For this exercise, 6 crystals of space group Fmm2 were calculated with PBE in CP2K 2026.2, and the table gives their density of states near the Fermi level and formation energy. Unlike the other columns, the mean atomic mass comes straight from the formula and not from the calculations.

\begin{tabular}{lrrr}
\hline
crystal & DOS within 0.2 eV of the Fermi level (states/eV per atom) & mean atomic mass (u) & formation energy (eV/atom) \\
\hline
Ti3Co2Mo & 1.287 & 59.6 & -0.2132 \\
Ta3Co2Mo & 0.905 & 126.1 & -0.1826 \\
Al3NiCu2 & 0.438 & 44.5 & -0.1547 \\
Al3CoCu2 & 0.525 & 44.5 & -0.0792 \\
Al3InCu2 & 0.351 & 53.8 & -0.0602 \\
WSiGe & 0.184 & 94.9 & -0.0334 \\
\hline
\end{tabular}

The density of states near the Fermi level ranges from 0.184 states/eV per atom for WSiGe up to 1.287 states/eV per atom for Ti3Co2Mo. On the whole, the density of states near the Fermi level decreases as the formation energy increases. Not every pair follows this. Although Al3CoCu2 has a higher formation energy than Al3NiCu2 (-0.0792 eV/atom against -0.1547 eV/atom), its density of states near the Fermi level is higher (0.525 states/eV per atom against 0.438 states/eV per atom). A mean density of states near the Fermi level of 0.906 states/eV per atom is found for the 3 crystals that contain cobalt, and one of 0.324 states/eV per atom for the rest.